For 14 crystals that contain oxygen, we compute the minimum direct gaps with r2SCAN+D3(BJ), using GPAW, and collect the results in the table below. Before these calculations, we relax the crystal structures with PBE. Unlike the other columns, the mean atomic mass is not a calculated result but follows from the formula.

```
crystal	structure	minimum direct gap (eV)	mean atomic mass (u)
RbTlBi2O4	C2	2.4	96.5
LaAgO2	R-3m	3.4	69.7
AlInCu2O4	P-3m1	1.6	41.6
MgZn2CdO4	P3m1	1.0	41.4
ZnO	rock salt	2.6	40.7
ZnGeO3	R-3	2.9	37.2
SnSiO4	Cmmm	2.6	35.1
GeO2	P3_121	3.9	34.9
MgZnO2	P3m1	2.2	30.4
Si2GeO6	C2	5.5	25.0
SiO2	R32	6.3	20.0
NaLiO	half-Heusler	3.5	15.3
CO2	R32	6.7	14.7
Li2CO3	C2/c	5.9	12.3
```

Crystals with a larger minimum direct gap tend to have a lower mean atomic mass. LaAgO2 does not follow this trend. Its minimum direct gap is larger than that of MgZnO2 (3.4 eV against 2.2 eV), but its mean atomic mass is higher (69.7 u against 30.4 u). At 6.7 eV, the minimum direct gap of CO2 is the largest minimum direct gap in the table. The smallest minimum direct gap belongs to MgZn2CdO4, with 1.0 eV.